# Mean nearest-neighbour distance and minimum optical phonon frequency of crystals of two elements

Using the unnamed code, the mean nearest-neighbour distance and minimum optical phonon frequency were calculated at the HSE06 level for 9 crystals of two elements, and the values are summarised in the following table.

| crystal | structure | mean nearest-neighbour distance (Å) | min. optical phonon at Γ (cm⁻¹) |
|---|---|---|---|
| CdO2 | Pa-3 | 1.744 | 87.73 |
| Ta5Mo3 | P4/mmm | 2.754 | -27.11 |
| TiSe | WC type | 2.578 | 266.05 |
| Mo2C | CdI2 type | 2.095 | 203.37 |
| BaGa2 | P6/mmm | 2.919 | 77.96 |
| Al2Se3 | I4_1md | 2.370 | 52.00 |
| In4C3 | R-3m | 2.225 | 67.62 |
| In3Ni2 | P-3m1 | 2.612 | 110.00 |
| MoSi2 | Cmcm | 2.565 | 156.04 |

Of the crystals considered, BaGa2 has the largest mean nearest-neighbour distance, at 2.919 Å, whereas CdO2, at 1.744 Å, has the smallest. The data show no consistent trend linking the minimum optical phonon frequency to the mean nearest-neighbour distance. With mean nearest-neighbour distances of 2.578 Å and 2.612 Å, TiSe and In3Ni2 are nearly matched, but the minimum optical phonon frequency of TiSe is 266.05 cm⁻¹ and that of In3Ni2 is 110.00 cm⁻¹. A negative frequency in this table should be read as an imaginary one, and any such mode indicates that the structure is unstable in the form considered.